Results for point defects in crystals that contain oxygen: outward shift of the neighbours, defect formation energy and maximum shift of a host atom

For 10 point defects in crystals that contain oxygen, outward shift of the neighbours, defect formation energy and maximum shift of a host atom were calculated with PBEsol using VASP. The results are given below.

```
crystal    crystal structure                                                                                        defect  mean outward shift of neighbours (Å)  defect formation energy (eV)  max. shift of a host atom (Å)
ZrHf2NbO8               Amm2                                                     O vacancy (site 4 of 6), cell of 23 atoms                                 -0.05                           5.2                           0.38
ScZnInO4                 R3m                                                           Zn-on-Sc antisite, cell of 28 atoms                                  0.00                           6.3                           0.07
MgZn5O6                   R3                                                     O vacancy (site 3 of 4), cell of 23 atoms                                 -0.14                           4.4                           0.20
MgZnRh4O8              F-43m                                                           Mg-on-Rh antisite, cell of 28 atoms                                  0.04                          -4.7                           0.07
IrMoO5                  Amm2  O vacancy (next to 1 Ir and 1 Mo), +1.2% biaxial strain in the (001) plane, cell of 27 atoms                                  0.04                           3.5                           0.48
AlGaIn2O4              P-3m1                                                                  Ga vacancy, cell of 31 atoms                                  0.14                           8.0                           0.15
HfSnO4                  Cmmm                                           O vacancy (next to 2 Hf and 1 Sn), cell of 23 atoms                                 -0.12                           4.8                           0.66
BiSbO4                  C2/c                                                           Bi-on-Sb antisite, cell of 36 atoms                                  0.10                           2.5                           0.13
Sc2AlGaO6                 R3                                                           Al-on-Ga antisite, cell of 40 atoms                                 -0.06                          -2.8                           0.07
K2TaNbO6               Fm-3m                                                           Ta-on-Nb antisite, cell of 40 atoms                                  0.00                          -0.6                           0.00
```

Of all entries, the Ga vacancy in AlGaIn2O4 shows the largest outward shift of the neighbours (0.14 Å) and the O vacancy in MgZn5O6 the smallest (-0.14 Å). No clear relation between maximum shift of a host atom and outward shift of the neighbours is seen in this table. Conditions: neutral defects, energies relative to the pure elements as the source and sink of atoms.